This memo reports the shear modulus and band gap of 20 crystals of four elements. All values were calculated with PBEsol using CP2K.

\begin{tabular}{lrrr}
\hline
crystal & structure & shear modulus (GPa) & band gap (eV) \\
\hline
HfSnSe2S2 & C2 & 7.93 & 0.775 \\
K4Ag2BiAs & Amm2 & 9.09 & 1.007 \\
LiInTeO & Pmm2 & 9.95 & 0.000 \\
CaY4CdSe8 & F-43m & 11.85 & 1.155 \\
Hg4TeSe2S & P3m1 & 12.83 & 0.000 \\
Cs2Cd2Br5Cl & I4/mmm & 14.26 & 0.691 \\
Cd2HgSeS2 & Imm2 & 15.96 & 0.151 \\
Ge4SnTe2S3 & R3m & 23.29 & 0.297 \\
SnPb3TeSe3 & Cm & 24.04 & 0.000 \\
WMoPb2O8 & I-4 & 26.02 & 2.715 \\
AlIn2SbAs2 & Imm2 & 26.34 & 0.000 \\
GeSnTeS & R3m & 27.19 & 0.214 \\
Zn4TeSeS2 & P3m1 & 27.96 & 0.155 \\
Cu2GeSe2S & Imm2 & 28.97 & 0.000 \\
Li2InSbSe4 & I-4m2 & 30.54 & 0.000 \\
GeSnTeSe & P4/mmm & 33.17 & 0.000 \\
SrAlSiH & P3m1 & 43.64 & 0.535 \\
LiTa2AgO6 & R3 & 71.44 & 2.122 \\
HfNbIr2O8 & C2/m & 78.85 & 0.000 \\
KLaHf2O6 & P4/mmm & 100.87 & 3.377 \\
\hline
\end{tabular}

- No clear relation between shear modulus and band gap is apparent in this table.
- Separating the 3 crystals that contain hafnium from the rest gives mean shear moduli of 62.55 GPa and 25.68 GPa, respectively.
- Of the crystals in the table, KLaHf2O6 has the highest shear modulus, at 100.87 GPa, and HfSnSe2S2 has the lowest, at 7.93 GPa.

The calculations say nothing about whether these crystals can be made, and some of them have so far existed only on paper.